# Degree of spin polarisation near the Fermi level, formation energy and mean nearest-neighbour distance across a set of crystals that contain arsenic

The table below lists the degree of spin polarisation near the Fermi level, formation energy and mean nearest-neighbour distance of 7 crystals that contain arsenic. All values were calculated with PBEsol in Quantum ESPRESSO.

```
crystal     structure  degree of spin polarisation (%)  formation energy (eV/atom)  mean nearest-neighbour distance (Å)
Mn3Ni3AsP2        P-6                               59                      -0.500                                2.268
Co3As           Pm-3n                               80                       0.098                                2.310
Fe3As           Pm-3n                               35                      -0.073                                2.340
Cr2GaAs          P2_1                               22                      -0.039                                2.382
Mn2Cu2PbAs       P4mm                               30                       0.229                                2.593
BaNbMnAs2       I-4m2                               26                      -0.665                                2.711
Na2Mn2BiAs       P4mm                               21                      -0.067                                2.771
```

Of the crystals in the table, Co3As has the highest degree of spin polarisation near the Fermi level, at 80 %, and Na2Mn2BiAs has the lowest degree of spin polarisation near the Fermi level, at 21 %. The degree of spin polarisation near the Fermi level and the mean nearest-neighbour distance tend to move in opposite directions, so a higher degree of spin polarisation near the Fermi level usually comes with a smaller mean nearest-neighbour distance. Co3As and Mn3Ni3AsP2 go against this tendency. Co3As has the higher degree of spin polarisation near the Fermi level of the two (80 % against 59 %), but its mean nearest-neighbour distance (2.310 Å) is larger than that of Mn3Ni3AsP2 (2.268 Å).

Whether all of these crystals can be made is not something these calculations can show. Some of them exist only on paper.